## Calculated substitution energy and maximum gap near the Fermi level of point defects in crystals that contain zinc

For 9 point defects in crystals that contain zinc, the substitution energy and maximum gap near the Fermi level given here were obtained from PBEsol calculations carried out with Quantum ESPRESSO 7.5.

| crystal | crystal structure | defect | substitution energy (eV) | max. gap near the Fermi level (eV) |
|---|---|---|---|---|
| Zn4CdSe4S | R3m | Ga-doped, cell of 30 atoms | 1.085 | 0.291 |
| Cu2ZnSnS4 | I-42m | Ti-doped, cell of 40 atoms | −2.232 | 0.377 |
| ZnCdTe2 | P3m1 | In-doped, cell of 36 atoms | 0.961 | 0.556 |
| ZnO | zinc blende | Al-doped, cell of 32 atoms | −3.056 | 0.680 |
| Zn3SeS2 | Imm2 | Ga-doped, cell of 30 atoms | 1.518 | 1.440 |
| Mg2Zn3O5 | Cm | Al-doped, cell of 30 atoms | −2.631 | 1.625 |
| MgZn2S3 | R3m | Cu-doped, cell of 24 atoms | 1.797 | 1.976 |
| Mg3Zn2O5 | R-3m | Ga-doped, cell of 40 atoms | 0.891 | 2.145 |
| HfZn2SnO6 | R3 | Ga-doped, cell of 40 atoms | 0.701 | 2.425 |

Across these entries, the maximum gap near the Fermi level does not follow the substitution energy in any recognizable way. Of all the crystals in the table, Cu-doped MgZn2S3 shows the highest substitution energy (1.797 eV) and Al-doped ZnO the lowest (−3.056 eV).